## The formation energy, density and mean nearest-neighbour distance of crystals that contain boron

We calculated the formation energy, density and mean nearest-neighbour distance for 10 crystals that contain boron with PET-OMAD-S in UPET 0.3.1, and the results are listed below. Unlike the other columns, the mean atomic mass is not calculated from the crystal structure but from the formula alone.

```
crystal	structure	mean atomic mass (u)	formation energy (eV/atom)	density (g/cm³)	mean nearest-neighbour distance (Å)
Sc2BN3	C2/m	23.8	-1.0393	3.89	1.8890
YScBN3	I4mm	31.1	-0.8040	4.44	1.6677
AlGaBN3	P3m1	24.9	-0.8408	4.47	1.7338
Ti2VB6	R-3m	23.5	-1.0177	4.80	1.9296
ScGa2BN4	Pm	31.4	-0.8355	5.01	1.7813
In2B4Sb5N	P3m1	74.6	0.4870	6.26	2.2219
TaMo2B6	P6/mmm	48.6	-0.4588	9.23	1.9694
ZrHf2BC2	P3m1	80.5	-0.7882	10.36	2.3236
OsB2	Pmmn	70.6	-0.2297	12.97	1.9403
PtB	P6_3/mmc	102.9	0.1114	15.62	1.9617
```

As a general tendency, the mean nearest-neighbour distance is larger where the density is higher. The trend is not followed by OsB2 and In2B4Sb5N. The density of OsB2 is higher (12.97 g/cm³, against 6.26 g/cm³ for In2B4Sb5N), while the mean nearest-neighbour distance of OsB2, at 1.9403 Å, is smaller than the 2.2219 Å of In2B4Sb5N. We find the same kind of exception for AlGaBN3 and Sc2BN3. With 4.47 g/cm³, AlGaBN3 has the higher density, while Sc2BN3 has 3.89 g/cm³. The mean nearest-neighbour distance of AlGaBN3, however, is smaller: 1.7338 Å against 1.8890 Å for Sc2BN3.